# The maximum shift of a host atom and maximum gap near the Fermi level of point defects in crystals that contain sulfur, calculated

For 8 point defects in crystals that contain sulfur, the table shows maximum shift of a host atom and maximum gap near the Fermi level. These are results of PBEsol calculations run in VASP.

```
crystal    crystal structure                                               defect  max. shift of a host atom (Å)  max. gap near the Fermi level (eV)
SeS                       C2     S-on-Se antisite (site 1 of 2), cell of 24 atoms                            0.1                                 1.0
Sc2AlGaS6                 R3    Ga-on-Sc antisite (site 1 of 2), cell of 30 atoms                            0.1                                 1.3
Rb2S                    Pnma                          S vacancy, cell of 23 atoms                            0.2                                 1.4
Hf2SnS6                    –    S vacancy (next to 3 Hf), sheet, cell of 26 atoms                            0.5                                 1.1
ZnS              zinc blende                          S vacancy, cell of 31 atoms                            0.3                                 2.3
ZnCd2HgS4               P3m1  S vacancy (next to 1 Cd and 3 Hg), cell of 31 atoms                            0.6                                 0.8
AgPS3                   C2/m                          P vacancy, cell of 29 atoms                            1.7                                 0.9
Bi2SO2                 P-3m1                    Bi interstitial, cell of 31 atoms                            2.7                                 0.2
```

As a rule, though with exceptions, a crystal with a larger maximum gap near the Fermi level here has a smaller maximum shift of a host atom. The S vacancy in ZnS and the S-on-Se antisite in SeS are an exception. The maximum gap near the Fermi level of the S vacancy in ZnS, 2.3 eV, exceeds that of the S-on-Se antisite in SeS, 1.0 eV, yet the maximum shift of a host atom of the S vacancy in ZnS is larger: 0.3 Å against 0.1 Å. At the top of the range in maximum gap near the Fermi level stands the S vacancy in ZnS, with 2.3 eV. At the bottom stands the Bi interstitial in Bi2SO2, with 0.2 eV.